## Shear modulus, Debye temperature and longitudinal speed of sound computed for crystals that contain calcium

Below are the shear modulus, Debye temperature and longitudinal speed of sound of 12 crystals that contain calcium. The calculations used PBEsol as implemented in Quantum ESPRESSO.

```
crystal        structure  shear modulus (GPa)  elastic Debye temperature (K)  longitudinal speed of sound (km/s)
CaGaSiH             P3m1                45.25                         464.10                               5.840
Ca2Sn       antifluorite                21.52                         263.41                               4.402
CaCo2Ge2          I4/mmm                68.54                         430.62                               5.588
Ca4SeO3            Pm-3m                57.95                         520.64                               6.747
Ca3Tl2Cd           P-3m1                21.77                         201.10                               3.201
Ca6SiGeN2          Fm-3m                41.33                         450.92                               6.375
CaPd           CsCl type                21.08                         231.10                               3.967
CaPb              P4/mmm                20.07                         181.30                               3.010
Ca6Sb2AsN          Fm-3m                33.43                         337.00                               5.091
SrCaCu4Si4          Cmmm                61.92                         456.64                               6.017
SrCaRu4P4           Cmmm                74.90                         434.08                               5.397
CaGe2             P6_3mc                35.07                         325.25                               4.767
```

Of all entries, SrCaRu4P4 has the highest shear modulus (74.90 GPa) and CaPb the lowest shear modulus (20.07 GPa). Crystals with a higher Debye temperature mostly have a higher shear modulus as well. CaGaSiH and CaCo2Ge2 run counter to this tendency. The Debye temperature of CaGaSiH (464.10 K) exceeds that of CaCo2Ge2 (430.62 K), whereas the shear modulus of CaGaSiH (45.25 GPa) is lower than that of CaCo2Ge2 (68.54 GPa). Likewise, the shear modulus of Ca4SeO3 is lower than that of SrCaRu4P4 (57.95 GPa against 74.90 GPa), even though Ca4SeO3 has the higher Debye temperature, 520.64 K against 434.08 K.